We calculated the Fermi velocity and density of states near the Fermi level of 21 crystals of space group P-3m1 with LDA, using GPAW, and collect the results here. All calculations start from structures relaxed with PBE.

| crystal | mean Fermi velocity (×10⁵ m/s) | DOS within 0.2 eV of the Fermi level (states/eV per atom) |
|---|---|---|
| NiPd | 1.93 | 2.06 |
| PdPt | 2.74 | 2.10 |
| TiMnSb2 | 3.01 | 0.86 |
| CoNiTe2 | 3.34 | 0.80 |
| TiAl | 3.63 | 0.78 |
| TaCrN2 | 3.64 | 0.60 |
| MnCuTe2 | 4.46 | 0.51 |
| Nb2Mn | 4.73 | 0.78 |
| TaAlN2 | 5.11 | 0.22 |
| NbMoN2 | 5.88 | 0.40 |
| TaWN2 | 6.02 | 0.41 |
| TaMoN2 | 6.06 | 0.40 |
| NiAuSb2 | 6.70 | 0.44 |
| NiCuSb2 | 7.02 | 0.40 |
| LiNiSn2 | 7.05 | 0.46 |
| NiAgSb2 | 7.08 | 0.38 |
| WMoN2 | 7.19 | 0.45 |
| NiAgSn2 | 7.41 | 0.46 |
| LiZnSn2 | 8.72 | 0.36 |
| LiCuSn2 | 9.11 | 0.35 |
| LiAgSn2 | 9.22 | 0.39 |

The Fermi velocity spans from 1.93 ×10⁵ m/s for NiPd to 9.22 ×10⁵ m/s for LiAgSn2. On the whole, a higher density of states near the Fermi level goes with a lower Fermi velocity, but not in every case.

The trend does not hold for NiAgSn2 and TaAlN2. With 0.46 states/eV per atom against 0.22 states/eV per atom, NiAgSn2 has the higher density of states near the Fermi level, and still its Fermi velocity, at 7.41 ×10⁵ m/s, is higher than that of TaAlN2, at 5.11 ×10⁵ m/s. In the series TaCrN2 3.64 ×10⁵ m/s, TaMoN2 6.06 ×10⁵ m/s, TaWN2 6.02 ×10⁵ m/s, with one element changing down its group, the Fermi velocity does not follow a single direction.